This page collects calculated work function and mean nearest-neighbour distance for 15 films with (100) faces. The calculations used LDA in CP2K 2026.2.

| crystal | crystal structure | film | work function (eV) | mean nearest-neighbour distance (Å) |
|---|---|---|---|---|
| VO2(100) | P4_2/mnm | 11.3 Å | 6.1 | 1.82 |
| Sc2AlN3(100) | C2/m | 4.6 Å | 3.5 | 1.97 |
| TlNi2S2(100) | I4/mmm | 5.6 Å | 4.7 | 2.28 |
| NiGe(100) | Pnma | 5.3 Å | 4.5 | 2.30 |
| TiNiSi2(100) | Pmmn | 3.8 Å | 4.9 | 2.31 |
| TiSi(100) | Cmmm | 10.9 Å | 4.1 | 2.58 |
| ZrGe(100) | NiAs type | 5.6 Å | 4.2 | 2.66 |
| ZrAl3(100) | I4/mmm | 4.0 Å | 4.1 | 2.69 |
| Zr5Al6Ga9(100) | – | 10 Å, Al at the surface | 4.4 | 2.69 |
| CuAg2Sn(100) | Pmn2_1 | 9.2 Å | 4.8 | 2.75 |
| MgAg3(100) | – | 8 Å, Mg at the surface | 4.4 | 2.82 |
| CdGeTe2(100) | – | 12 Å, Cd at the surface | 4.9 | 2.84 |
| Ag3Sn(100) | Pmmn | 7.2 Å | 4.8 | 2.89 |
| Sn2TeSe(100) | C2/m | 21.3 Å | 4.2 | 2.92 |
| InBi(100) | – | 12 Å, Bi at the surface | 4.4 | 3.03 |

The work function ranges from 3.5 eV for Sc2AlN3(100) to 6.1 eV for VO2(100). In these crystals, work function and mean nearest-neighbour distance do not appear to be related in any clear way.